For 11 point defects in crystals that contain oxygen, the maximum gap near the Fermi level and distance to the site's neighbours were calculated in the unnamed plane-wave code with r2SCAN+D4, and the table collects the results.

| crystal | crystal structure | defect | max. gap near the Fermi level (eV) | mean distance to neighbours (Å) |
|---|---|---|---|---|
| Sr3SiO | Pnma | S-doped, cell of 40 atoms | 0.819 | 2.80 |
| Sr2ZnCu2S2O2 | I4/mmm | 25% Cl | 0.464 | 2.90 |
| BaCu3O4 | Cmmm | 16.7% Li | 0.375 | 1.98 |
| Ca2SiO4 | I4/mmm | 2.78% Se | 4.201 | 2.20 |
| LaCuO2 | R-3m | Se-doped, cell of 32 atoms | 2.482 | 2.08 |
| BaCu2O2 | I4_1/amd | Ag-doped, cell of 30 atoms | 1.669 | 2.08 |
| NaHO | P2_1/m | Sr-doped, cell of 48 atoms | 3.213 | 2.66 |
| ZnAl2O4 | spinel | Se-doped, cell of 28 atoms | 2.939 | 2.31 |
| Zn2AsHO5 | P-1 | Si-doped, cell of 36 atoms | 3.109 | 1.63 |
| InGaZnO4 | R3m | As-doped, cell of 28 atoms | 1.539 | 2.24 |
| Mg2BiAsO6 | Cmcm | S-doped, cell of 40 atoms | 3.308 | 2.48 |

We saw no clear link between the distance to the site's neighbours and the maximum gap near the Fermi level of these crystals.